Young's modulus, bulk modulus, minimum optical phonon frequency and density of crystals that contain antimony

This table lists Young's modulus, bulk modulus, minimum optical phonon frequency and density for 10 crystals that contain antimony, all calculated with PET-OMAD-S in UPET 0.3.1.

```
crystal      structure  Young's modulus (GPa)  bulk modulus (GPa)  min. optical phonon at Γ (cm⁻¹)  density (g/cm³)
GaIn4BSb6           Cm                     55                  48                             31.4              5.8
In4B2Sb3P3        P3m1                     74                  65                             23.5              5.4
BaCaSb4             Pm                     51                  36                             45.6              6.0
Ga6InSb7           R3m                     62                  46                             23.0              5.6
TaNb3Sb2As2         Cm                    182                 147                             89.1              9.3
PdSb         NiAs type                     80                 112                             89.3              9.4
GaIn4SbAs4       I-4m2                     63                  52                             35.5              5.6
KZnSb           P4/nmm                     35                  24                             40.7              4.5
Li2PdSb          F-43m                     72                  71                            135.4              6.4
In5Sb3As2        I-4m2                     56                  46                             35.8              5.7
```

There's a general trend here: the higher the minimum optical phonon frequency, the higher the density, more or less. One exception is KZnSb against GaIn4BSb6: KZnSb has the higher minimum optical phonon frequency (40.7 cm⁻¹ versus 31.4 cm⁻¹), but its density is lower, 4.5 g/cm³ versus 5.8 g/cm³. Take the 5 crystals that contain indium: mean density 5.6 g/cm³. The others: mean density 7.1 g/cm³.